Substitution energy and distance to the site's neighbours of point defects in crystals that contain boron

Calculations with MACE-MPA-0 in MACE 0.3.16 provide the substitution energy and distance to the site's neighbours of the 14 point defects in crystals that contain boron compiled below.

```json
[
  {"crystal": "B4PN3", "crystal structure": "Cm", "defect": "O-doped, cell of 32 atoms", "substitution energy (eV)": -1.484, "mean distance to neighbours (Å)": 1.82},
  {"crystal": "FeCoNi2B4", "crystal structure": "Pm", "defect": "Mn-doped, cell of 32 atoms", "substitution energy (eV)": -0.135, "mean distance to neighbours (Å)": 2.14},
  {"crystal": "YCo2B2", "crystal structure": "I4/mmm", "defect": "Fe-doped, cell of 25 atoms", "substitution energy (eV)": 0.201, "mean distance to neighbours (Å)": 2.00},
  {"crystal": "FeNiB2", "crystal structure": "Amm2", "defect": "Al-doped, cell of 24 atoms", "substitution energy (eV)": 0.382, "mean distance to neighbours (Å)": 2.25},
  {"crystal": "GaB5As6", "crystal structure": "Cm", "defect": "Ge-doped, cell of 36 atoms", "substitution energy (eV)": 0.773, "mean distance to neighbours (Å)": 2.12},
  {"crystal": "OsB2", "crystal structure": "Pmmn", "defect": "Pt-doped, cell of 24 atoms", "substitution energy (eV)": 1.210, "mean distance to neighbours (Å)": 2.24},
  {"crystal": "AlGaW2B2", "crystal structure": "Amm2", "defect": "Ge-doped, cell of 30 atoms", "substitution energy (eV)": 1.214, "mean distance to neighbours (Å)": 2.32},
  {"crystal": "B6As", "crystal structure": "R-3m", "defect": "Te-doped, cell of 28 atoms", "substitution energy (eV)": 1.415, "mean distance to neighbours (Å)": 2.14},
  {"crystal": "BP", "crystal structure": "zinc blende", "defect": "Ge-doped, cell of 54 atoms", "substitution energy (eV)": 1.654, "mean distance to neighbours (Å)": 2.03},
  {"crystal": "ScB2", "crystal structure": "P6/mmm", "defect": "Mg-doped, cell of 24 atoms", "substitution energy (eV)": 2.141, "mean distance to neighbours (Å)": 2.52},
  {"crystal": "ThOs2B2", "crystal structure": "Fddd", "defect": "Ba-doped, cell of 30 atoms", "substitution energy (eV)": 2.400, "mean distance to neighbours (Å)": 3.08},
  {"crystal": "AlMoB", "crystal structure": "Cmcm", "defect": "C-doped, cell of 30 atoms", "substitution energy (eV)": 2.484, "mean distance to neighbours (Å)": 1.76},
  {"crystal": "LaB4C2", "crystal structure": "Amm2", "defect": "Hf-doped, cell of 28 atoms", "substitution energy (eV)": 3.016, "mean distance to neighbours (Å)": 2.96},
  {"crystal": "HfB2", "crystal structure": "P6/mmm", "defect": "Ga-doped, cell of 24 atoms", "substitution energy (eV)": 3.442, "mean distance to neighbours (Å)": 2.00}
]
```

Sorting the crystals by distance to the site's neighbours does not produce any clear ordering in substitution energy. Among the entries, the largest distance to the site's neighbours belongs to Ba-doped ThOs2B2, at 3.08 Å, and the smallest to C-doped AlMoB, at 1.76 Å.

All defects are taken as neutral. Their energies are given for atoms exchanged with the pure elements.